## Densities of states near the Fermi level computed for crystals of space group Immm

The table listed the densities of states near the Fermi level of 14 crystals of space group Immm, calculated with PBE in GPAW 26.7.0. The mean atomic mass was not a calculated result. It followed directly from the chemical formula.

```
crystal  mean atomic mass (u)  DOS within 0.2 eV of the Fermi level (states/eV per atom)
Na2CrO2                  26.0                                                       0.58
Ti3CN2                   30.6                                                       0.37
TiAl4                    31.2                                                       0.68
ZrTi4N5                  35.3                                                       0.42
HfTi2N3                  52.7                                                       0.42
Zr2NbN3                  52.9                                                       0.37
VNi2                     56.1                                                       0.90
ZrHf2C3                  80.7                                                       0.14
ZrTa2C3                  81.5                                                       0.30
ZrTa4C5                  87.5                                                       0.28
CdAg2                   109.4                                                       0.30
Co3Ir2                  112.2                                                       1.28
W3Mo                    161.9                                                       0.50
Pt2Mo                   162.0                                                       0.65
```

The density of states near the Fermi level ranged from 0.14 states/eV per atom for ZrHf2C3 to 1.28 states/eV per atom for Co3Ir2. Between the density of states near the Fermi level and the mean atomic mass, the table revealed no consistent tendency.